## Formation energy and c-axis product of resistivity and mean free path of crystals that contain tantalum

I ran r2SCAN calculations in VASP on 14 crystals that contain tantalum to get their formation energy and c-axis product of resistivity and mean free path. The table gives the results.

| crystal | structure | formation energy (eV/atom) | c-axis product of resistivity and mean free path (×10⁻¹⁶ Ω m²) |
|---|---|---|---|
| HfTaCu2 | P-6m2 | 0.31 | 11.68 |
| TiTaAg2 | P-6m2 | 0.28 | 14.29 |
| TaMoC2 | R3m | 0.08 | 8.62 |
| TaAs | P-62m | -0.02 | 36.28 |
| TaNbRu2 | P4/mmm | -0.31 | 8.23 |
| TiTaAl2 | P4/mmm | -0.37 | 11.50 |
| TaAl2Ru | I-4m2 | -0.39 | 7.08 |
| TaPd2 | I4/mmm | -0.45 | 15.00 |
| TaNbP2 | P4/mmm | -0.59 | 6.02 |
| TiTaC | P3m1 | -0.72 | 7.78 |
| ZrTaSi | P4/nmm | -0.76 | 31.03 |
| TaNbN2 | P4/mmm | -1.06 | 5.16 |
| TaN | P-62m | -1.37 | 39.13 |
| HfTaNbN3 | I4mm | -1.42 | 217.00 |

In this set the c-axis product of resistivity and mean free path is smallest for TaNbN2 (5.16 ×10⁻¹⁶ Ω m²) and largest for HfTaNbN3 (217.00 ×10⁻¹⁶ Ω m²). There is no clear tendency linking the c-axis product of resistivity and mean free path to the formation energy among these crystals. The 3 crystals that contain nitrogen have a mean c-axis product of resistivity and mean free path of 87.10 ×10⁻¹⁶ Ω m², the others one of 14.32 ×10⁻¹⁶ Ω m².